The following table contains calculated Debye temperature and linear thermal expansion coefficient at 300 K for 17 crystals that contain aluminium. All calculations used PET-OMAD-S and were run in UPET.

```
crystal        structure  elastic Debye temperature (K)  linear thermal expansion at 300 K (×10⁻⁶/K)
InAlSb2             P3m1                            220                                            2
AlBPN               P3m1                            851                                            3
AlGaInSb3           Imm2                            226                                            4
Al2GaSbAs2         I-4m2                            307                                            4
GaAlP2              P3m1                            440                                            4
Al3BAs4            P-43m                            396                                            4
AlGa2As3            P3m1                            326                                            5
AlBiO3               R3c                            440                                            6
AlIn2Sb3           I-4m2                            218                                            6
Al2CuAgS4            I-4                            317                                            6
NbAlRu2          Heusler                            501                                            6
ZnAl2Te4             I-4                            214                                            9
Al3PtRhIr           P4mm                            355                                           10
AlCuRu      half-Heusler                            222                                           11
TiAl2               Cmcm                            558                                           12
AlCuAg      half-Heusler                            153                                           15
AlAg3         Cu3Au type                            238                                           23
```

No clear relation between the Debye temperature and the linear thermal expansion coefficient at 300 K is apparent in this table. The mean linear thermal expansion coefficient at 300 K is 15 ×10⁻⁶/K for the 3 crystals that contain silver and 6 ×10⁻⁶/K for those that do not. InAlSb2 (220 K) and AlCuRu (222 K) differ little in Debye temperature. Their linear thermal expansion coefficients at 300 K, 2 ×10⁻⁶/K and 11 ×10⁻⁶/K, are however clearly distinct.